Elastic constant C13 and density of states near the Fermi level for a set of crystals that contain tungsten

The table below lists the elastic constant C13 and density of states near the Fermi level of 14 crystals that contain tungsten, as calculated with r2SCAN in the unnamed code.

| crystal | structure | C13 (GPa) | DOS within 0.2 eV of the Fermi level (states/eV per atom) |
|---|---|---|---|
| Ni8W | I4/mmm | 207.8 | 1.180 |
| Ru2W | P-3m1 | 160.7 | 0.875 |
| TiCo6W | P-6m2 | 150.4 | 0.776 |
| Al6CuW | P4/mmm | 85.6 | 0.580 |
| W2SiC | P4/mmm | 131.1 | 0.547 |
| Nb2W3 | I4/mmm | 166.2 | 0.495 |
| TiWGe2 | P4mm | 114.1 | 0.479 |
| Nb2W3 | R-3m | 204.6 | 0.435 |
| TiWGe | I4mm | 118.8 | 0.399 |
| WP | WC type | 173.8 | 0.363 |
| TaAl5CuW | P4/mmm | 75.1 | 0.356 |
| ZrAl2W3C2 | P3m1 | 149.6 | 0.354 |
| Nb3Al2WC2 | P3m1 | 139.2 | 0.352 |
| W2SiC | P-6m2 | 204.8 | 0.290 |

The density of states near the Fermi level and the elastic constant C13 show no discernible correlation here. Although the density of states near the Fermi level of TaAl5CuW (0.356 states/eV per atom) is close to that of Nb3Al2WC2 (0.352 states/eV per atom), their elastic constant C13 differs markedly: 75.1 GPa against 139.2 GPa. At the extremes of the table are Ni8W, whose elastic constant C13 of 207.8 GPa is the highest elastic constant C13 listed, and TaAl5CuW, whose elastic constant C13 of 75.1 GPa is the lowest elastic constant C13. A mean elastic constant C13 of 112.4 GPa is found for the 4 crystals that contain aluminium, as against 163.2 GPa for the rest of the table.